Elastic constant C12, longitudinal speed of sound, Young's modulus and lattice parameter a of crystals of the CsCl type

Below are the elastic constant C12, longitudinal speed of sound, Young's modulus and lattice parameter a of 13 crystals of the CsCl type. They were calculated with UPET 0.3.1, using PET-MAD-S 1.6.

```
crystal  C12 (GPa)  longitudinal speed of sound (km/s)  Young's modulus (GPa)   a (Å)
TlI              9                                2.03                   22.6  4.2569
ThBi            58                                2.68                   39.0  3.9429
YHg             48                                3.17                   68.2  3.7158
LiPb            30                                2.48                   28.1  3.5449
LuAg            62                                3.29                   80.8  3.5217
LuAu            77                                3.06                   83.0  3.4933
MgAg            58                                4.12                   75.1  3.3002
MgAu            68                                3.32                   77.3  3.2786
ZrRu            64                                4.94                  161.9  3.2704
HfRu            67                                4.42                  217.0  3.2389
TiRu            55                                5.98                  256.1  3.0735
AlRu           142                                6.55                  274.4  2.9807
AlCo            81                                7.44                  331.9  2.8205
```

A higher elastic constant C12 generally went together with a higher Young's modulus. Against this tendency, the Young's modulus of MgAu (77.3 GPa) was lower than that of TiRu (256.1 GPa), even though its elastic constant C12 was higher (68 GPa against 55 GPa).

For TiRu 55 GPa, ZrRu 64 GPa, HfRu 67 GPa, in which one element moved down its group, the elastic constant C12 went up at every step. At 142 GPa, AlRu showed the highest elastic constant C12 of the table. TlI showed the lowest elastic constant C12, at 9 GPa. The mean elastic constant C12 was 82 GPa for the 4 crystals that contain ruthenium, and 55 GPa for the rest.